Calculations with r2SCAN+D4 in the unnamed plane-wave code gave mean nearest-neighbour distance and formation energy for 16 crystals that contain sulfur, as tabulated below. The mean atomic mass column is derived from the formula and was not calculated. The calculations do not establish that all listed crystals can be made. Some exist only on paper.

<table>
<tr><th>crystal</th><th>structure</th><th>mean nearest-neighbour distance (Å)</th><th>mean atomic mass (u)</th><th>formation energy (eV/atom)</th></tr>
<tr><td>Ag4Bi4Se7S</td><td>R3m</td><td>2.8468</td><td>115.8</td><td>−0.3340</td></tr>
<tr><td>AgSbSeS</td><td>R3m</td><td>2.7762</td><td>85.2</td><td>−0.2404</td></tr>
<tr><td>Bi2SCl2O</td><td>P-4m2</td><td>2.7676</td><td>89.5</td><td>−0.9299</td></tr>
<tr><td>Na2In3AgS6</td><td>C2/m</td><td>2.6721</td><td>57.6</td><td>−0.9856</td></tr>
<tr><td>Cd3Hg3Te3Se2S</td><td>Cm</td><td>2.6494</td><td>126.0</td><td>−0.3905</td></tr>
<tr><td>Cd3Hg3Te3SeS2</td><td>Cm</td><td>2.6296</td><td>122.1</td><td>−0.3887</td></tr>
<tr><td>GaInS2</td><td>P6_3mc</td><td>2.4291</td><td>62.2</td><td>−0.7589</td></tr>
<tr><td>Zn3Cd2SeS4</td><td>I-4m2</td><td>2.4078</td><td>62.8</td><td>−0.9174</td></tr>
<tr><td>AgGaS2</td><td>I-42d</td><td>2.3443</td><td>60.4</td><td>−0.6905</td></tr>
<tr><td>ZnS</td><td>R3m</td><td>2.3249</td><td>48.7</td><td>−1.0410</td></tr>
<tr><td>AlAuS2</td><td>P6_3/mmc</td><td>2.3209</td><td>72.0</td><td>−0.9181</td></tr>
<tr><td>Cu3AsSeS3</td><td>R3m</td><td>2.2760</td><td>55.1</td><td>−0.2846</td></tr>
<tr><td>Zn2AlAgSO3</td><td>Cm</td><td>1.9459</td><td>43.2</td><td>−1.6020</td></tr>
<tr><td>CsS2O6</td><td>Fd-3m</td><td>1.8685</td><td>32.6</td><td>−0.7379</td></tr>
<tr><td>Au2SO4</td><td>Fddd</td><td>1.6529</td><td>70.0</td><td>−0.6952</td></tr>
<tr><td>NaH3SO5</td><td>Cc</td><td>1.3075</td><td>13.8</td><td>−1.4832</td></tr>
</table>

The largest mean nearest-neighbour distance in the table belongs to Ag4Bi4Se7S at 2.8468 Å, the smallest to NaH3SO5 at 1.3075 Å. Mean nearest-neighbour distance and mean atomic mass tend to rise together: where mean nearest-neighbour distance is larger, mean atomic mass is usually higher. Na2In3AgS6 and AlAuS2 run against this tendency. Na2In3AgS6 has the larger mean nearest-neighbour distance, 2.6721 Å against 2.3209 Å, yet its mean atomic mass is lower: 57.6 u against 72.0 u. The mean nearest-neighbour distance of Na2In3AgS6 is 2.6721 Å, close to 2.6296 Å for Cd3Hg3Te3SeS2. Their mean atomic mass values, 57.6 u and 122.1 u, are clearly apart.